We report the density, formation energy and mean nearest-neighbour distance of 10 crystals that contain hafnium. All values were obtained from SevenNet-0 calculations performed with SevenNet. Calculations of this kind do not establish whether all of these crystals can be synthesised, and some of them exist only as hypothetical structures.

| crystal | structure | density (g/cm³) | formation energy (eV/atom) | mean nearest-neighbour distance (Å) |
|---|---|---|---|---|
| Hf3Ge3N8 | Cc | 6.99 | -0.790 | 1.8996 |
| HfO2 | P4_2/nmc | 10.33 | -3.534 | 2.0645 |
| Hf3CN2 | C2/m | 13.32 | -1.578 | 2.2645 |
| HfRuPb2O6 | P4/mmm | 9.63 | -1.745 | 2.1846 |
| HfSnO4 | P-4m2 | 8.57 | -2.530 | 2.0557 |
| HfNbO4 | R-3m | 8.60 | -2.888 | 2.1851 |
| BaSrHfTiO6 | P4/nmm | 6.65 | -3.266 | 2.1766 |
| Hf2CO | R-3m | 13.29 | -1.791 | 2.2681 |
| ZrHfSi2O8 | I-4 | 6.29 | -3.102 | 1.7473 |
| HfSiO4 | F-43m | 3.21 | -3.122 | 1.6835 |

The mean nearest-neighbour distance generally follows the density, being larger in crystals whose density is higher. One departure from the trend concerns HfO2 and HfNbO4: the density of HfO2 is higher (10.33 g/cm³ versus 8.60 g/cm³), yet its mean nearest-neighbour distance (2.0645 Å) is smaller than that of HfNbO4 (2.1851 Å). The mean nearest-neighbour distance ranges from 1.6835 Å for HfSiO4 to 2.2681 Å for Hf2CO.